For each of 10 point defects in crystals that contain aluminium, we calculated the change in volume per atom, maximum gap near the Fermi level and distance to the site's neighbours with r2SCAN, using the unnamed plane-wave code, and the results are collected in the table below.

```
crystal       crystal structure                      defect  change in volume (%)  max. gap near the Fermi level (eV)  mean distance to neighbours (Å)
AlGaInAsP2                   Cm   O-doped, cell of 36 atoms                  -1.6                                0.55                            2.330
Al2GaInSbAs3                 P1                      25% Ge                  -1.4                                0.71                            2.473
Ga3AlN4                    P3m1   C-doped, cell of 32 atoms                   0.7                                2.37                            1.958
AlCuHg2S4                   I-4  In-doped, cell of 40 atoms                   0.8                                0.46                            2.538
AlAgS2                     P3m1                    11.1% Ge                   0.9                                0.99                            2.515
AlAs                zinc blende                     3.7% Bi                   1.3                                1.65                            2.640
Al2GaN3                    P3m1  Cd-doped, cell of 48 atoms                   1.9                                2.70                            2.153
AlGa7N8                      Cm  Si-doped, cell of 48 atoms                   3.2                                1.05                            2.248
AlP                    wurtzite                    12.5% Te                   4.4                                1.82                            2.686
Al2Ga2GeO8                 C2/m  Cl-doped, cell of 26 atoms                   4.4                                3.06                            2.501
```

At one end of the range is Cl-doped Al2Ga2GeO8, whose maximum gap near the Fermi level is largest in the table at 3.06 eV, and at the other end is In-doped AlCuHg2S4, whose maximum gap near the Fermi level is smallest, at 0.46 eV. A larger change in volume per atom and a larger maximum gap near the Fermi level tend to go together in these crystals, even if not every crystal fits the pattern. Si-doped AlGa7N8 and C-doped Ga3AlN4 are an example that does not fit. Although the change in volume per atom of Si-doped AlGa7N8 is larger (3.2 %, versus 0.7 % for C-doped Ga3AlN4), its maximum gap near the Fermi level is smaller (1.05 eV, versus 2.37 eV). Averaged over the 3 crystals that contain arsenic, the maximum gap near the Fermi level is 0.97 eV. For the remaining crystals the average is 1.78 eV.